## Calculated substitution energy and distance to the site's neighbours of phosphorus-doped crystals

This section reports the substitution energy and distance to the site's neighbours of 6 phosphorus-doped crystals. The values were computed at the PET-OMat-S level using UPET 0.3.1.

```
crystal  crystal structure                                                              defect  substitution energy (eV)  mean distance to neighbours (Å)
Si3GeC2                 Cm                                           P-doped, cell of 24 atoms                       1.3                            1.878
Co2B                I4/mcm                                           P-doped, cell of 24 atoms                       0.0                            2.213
Si3Ge                   Pm                                           P-doped, cell of 24 atoms                       0.2                            2.392
Hf4C3N               Pm-3m                                           P-doped, cell of 32 atoms                       1.2                            2.449
MgCdSeS               Pmm2                                           P-doped, cell of 32 atoms                       2.3                            2.477
YSe                 I4/mmm  P-doped, −2.4% biaxial strain in the (001) plane, cell of 32 atoms                      −0.3                            2.701
```

The substitution energy ranges from −0.3 eV for P-doped YSe to 2.3 eV for P-doped MgCdSeS. There is no discernible relation between the substitution energy and the distance to the site's neighbours in these data.